# Calculation record: formation energies of crystals that contain niobium

Calculations with PBE in Quantum ESPRESSO 7.5 gave the formation energies of 10 crystals that contain niobium, which the table reports. The mean atomic mass is taken from the formula, not calculated.

```json
[
  {"crystal": "LaY5Nb2O14 (C2/m)", "mean atomic mass (u)": 45.15, "formation energy (eV/atom)": -3.31},
  {"crystal": "Nb2O5 (P2/m)", "mean atomic mass (u)": 37.97, "formation energy (eV/atom)": -2.65},
  {"crystal": "Nb2RuWO8 (P-1)", "mean atomic mass (u)": 49.89, "formation energy (eV/atom)": -1.84},
  {"crystal": "NbRuPb2O6 (P4/mbm)", "mean atomic mass (u)": 70.44, "formation energy (eV/atom)": -1.56},
  {"crystal": "Zr2NbN3 (Cmmm)", "mean atomic mass (u)": 52.90, "formation energy (eV/atom)": -1.50},
  {"crystal": "TaNbP2 (P1)", "mean atomic mass (u)": 83.95, "formation energy (eV/atom)": -1.00},
  {"crystal": "SrNb3S6 (R3m)", "mean atomic mass (u)": 55.87, "formation energy (eV/atom)": -0.97},
  {"crystal": "TaNb5N6 (P3m1)", "mean atomic mass (u)": 60.79, "formation energy (eV/atom)": -0.78},
  {"crystal": "TaNbSb2 (C2)", "mean atomic mass (u)": 129.34, "formation energy (eV/atom)": -0.05},
  {"crystal": "Nb3In (Pm-3n)", "mean atomic mass (u)": 98.38, "formation energy (eV/atom)": 0.02}
]
```

Across the table, the formation energy mostly increases with the mean atomic mass. Compared with SrNb3S6, NbRuPb2O6 has a higher mean atomic mass (70.44 u against 55.87 u) but a formation energy that is lower (−1.56 eV/atom against −0.97 eV/atom). This pair runs against the tendency. Averaged over the 4 crystals that contain oxygen, the formation energy is −2.34 eV/atom. For the remaining crystals it is −0.71 eV/atom.